Computed surface energy and work function across films with (100) faces

All values below come from PBEsol calculations in Quantum ESPRESSO and give the surface energy and work function of 11 films with (100) faces.

| crystal | crystal structure | film | surface energy (J/m²) | work function (eV) |
|---|---|---|---|---|
| Co5Si3Ge2(100) | C2/m | 6.0 Å | 0.8 | 4.854 |
| HfMoSi(100) | Pnma | 10.4 Å | 3.2 | 3.428 |
| Sc2AlIn2N5(100) | C2/m | 4.6 Å | 2.5 | 4.988 |
| ZrGeTe(100) | P4/nmm | 15.5 Å | 1.4 | 4.191 |
| Hf5NbN6(100) | C2/m | 9.5 Å | 3.0 | 3.675 |
| Pd4SiGe(100) | C2/m | 6.6 Å | 1.1 | 4.448 |
| YNi2Si2(100) | I4/mmm | 5.9 Å | 2.0 | 4.243 |
| FeCoNi(100) | C2/m | 6.0 Å | 2.3 | 5.086 |
| LaTe2(100) | Pma2 | 11.3 Å | 0.7 | 4.909 |
| RbHg2(100) | Imma | 8.0 Å | 0.3 | 2.789 |
| NbPSe(100) | Immm | 6.9 Å | 1.4 | 4.824 |

- Knowing the work function of a crystal here says little about its surface energy.
- With almost equal work functions (4.988 eV and 4.909 eV), Sc2AlIn2N5(100) and LaTe2(100) still differ clearly in surface energy: 2.5 J/m² against 0.7 J/m².
- The largest work function belongs to FeCoNi(100) (5.086 eV), the smallest to RbHg2(100) (2.789 eV).